Crystals that contain oxygen compared by densities of states near the Fermi level

The values of densities of states near the Fermi level in this table are calculated, not measured. They come from PBEsol runs in GPAW for 7 crystals that contain oxygen. The geometries used here come from an earlier relaxation with LDA. The mean atomic mass needs no calculation. The formula fixes it.

| crystal | mean atomic mass (u) | DOS within 0.2 eV of the Fermi level (states/eV per atom) |
|---|---|---|
| LiInO (P4/mmm) | 45.92 | 0.1 |
| NbSiO4 (Cmmm) | 30.83 | 0.2 |
| CsLuCuO3 (Imm2) | 69.90 | 0.2 |
| TiNbPb2O6 (P4/mmm) | 65.12 | 0.2 |
| NiHO2 (Cmcm) | 22.92 | 0.3 |
| HfNbPb2O6 (P4/mmm) | 78.18 | 0.4 |
| NbO2 (rutile) | 41.63 | 0.5 |

The mean atomic mass and the density of states near the Fermi level show no clear relation in this table. The highest density of states near the Fermi level here is 0.5 states/eV per atom, for NbO2. The lowest is 0.1 states/eV per atom, for LiInO.

The calculations say nothing about whether these crystals can be made. Some have only been computed.